The shear modulus, static permittivity and lattice parameter a of crystals of space group P3m1 that contain carbon

The table lists the shear modulus, static permittivity and lattice parameter a of 8 crystals of space group P3m1 that contain carbon. All values were calculated with PBEsol in VASP 6.6.1.

```
crystal	shear modulus (GPa)	static relative permittivity	a (Å)
Si3GeC4	176.5	10.7	3.1145
SiSnC2	116.8	12.0	3.3189
Si2SnC3	133.9	11.5	3.2421
Si3SnC4	145.6	11.3	3.1967
ZnSiCS	85.3	11.0	3.2903
GeSiC2	168.2	10.8	3.1506
InSiCN	99.0	11.5	3.2504
Si4SnC5	152.2	11.2	3.1743
```

Crystals with a larger lattice parameter a mostly have a lower shear modulus. SiSnC2 and ZnSiCS break the tendency. With 3.3189 Å, the lattice parameter a of SiSnC2 is larger than the 3.2903 Å of ZnSiCS. Its shear modulus, 116.8 GPa, is higher than the 85.3 GPa of ZnSiCS.